The following values of the maximum gap near the Fermi level and substitution energy refer to 7 cadmium-doped crystals and were obtained from r2SCAN+rVV10 calculations performed with VASP.

```
crystal      crystal structure                      defect  max. gap near the Fermi level (eV)  substitution energy (eV)
SnS2                 CdI2 type  Cd-doped, cell of 27 atoms                                 1.4                     2.157
MoO3                    P2_1/m  Cd-doped, cell of 32 atoms                                 0.9                    10.272
GeSe                      Pnma  Cd-doped, cell of 32 atoms                                 0.9                    −0.297
GeBi2Te4                  R-3m  Cd-doped, cell of 28 atoms                                 0.9                     0.206
BiSb5Te6Se3                 Cm  Cd-doped, cell of 30 atoms                                 0.5                    −0.255
GeSb4Te7                 P-3m1  Cd-doped, cell of 48 atoms                                 0.4                    −0.442
Ge2Sb4Te7Se                 Cm  Cd-doped, cell of 28 atoms                                 0.3                    −0.527
```

Taken as a whole, the data suggest that a larger maximum gap near the Fermi level is usually accompanied by a higher substitution energy. One departure from this pattern concerns Cd-doped SnS2 and Cd-doped MoO3. The maximum gap near the Fermi level of Cd-doped SnS2 is larger (1.4 eV against 0.9 eV), while its substitution energy is lower (2.157 eV against 10.272 eV). For the subset of 3 crystals that contain antimony, the average maximum gap near the Fermi level amounts to 0.4 eV, whereas the other crystals give an average of 1.0 eV. The maximum gap near the Fermi level ranges from 0.3 eV for Cd-doped Ge2Sb4Te7Se to 1.4 eV for Cd-doped SnS2.

The defect energies are for neutral defects, with atoms exchanged with the pure elements.